### Band gap and volume per atom of crystals that contain cadmium

For 17 crystals that contain cadmium, the table reports band gap and volume per atom as obtained from calculations with PBE. These calculations were carried out in the unnamed plane-wave code.

```
crystal          structure  band gap (eV)  volume per atom (Å³)
Mg4ZnCd2O7              Cm            1.1                10.968
Zn2Cd3O5              R-3m            0.0                12.132
CdSiO3                  Cm            0.0                12.502
CdO            zinc blende            0.0                16.919
MgZnCd2S4             Pmmm            0.3                19.194
Hf4CdPt               C2/m            0.0                20.715
ZnCdAs4               F222            0.2                24.114
Mg2Zn3CdSe5S          P3m1            1.1                25.063
CdHgTeS             P4/mmm            0.0                25.283
ZnCd3Se2S2            Pmm2            0.8                26.199
CdHgS2                  Cm            0.2                26.463
Cd2Sn2AsP3              Pc            0.0                27.098
CdHg5Se3S3              Pm            0.0                28.585
HgCdSe2                R3m            0.0                30.201
Cd3Hg3Te2SeS3         P31m            0.0                30.225
Cd8Te3Se4S             R3m            0.2                31.601
CdPbSe2               P3m1            1.0                34.724
```

The volume per atom varies without a clear dependence on the band gap. The 4 crystals that contain oxygen have a mean volume per atom of 13.130 Å³. The remaining crystals average 26.882 Å³. At 34.724 Å³, the volume per atom of CdPbSe2 is the largest in the set. At 10.968 Å³, that of Mg4ZnCd2O7 is the smallest. Calculated with PBE, volumes are usually a little too large. Densities come out slightly too low in consequence.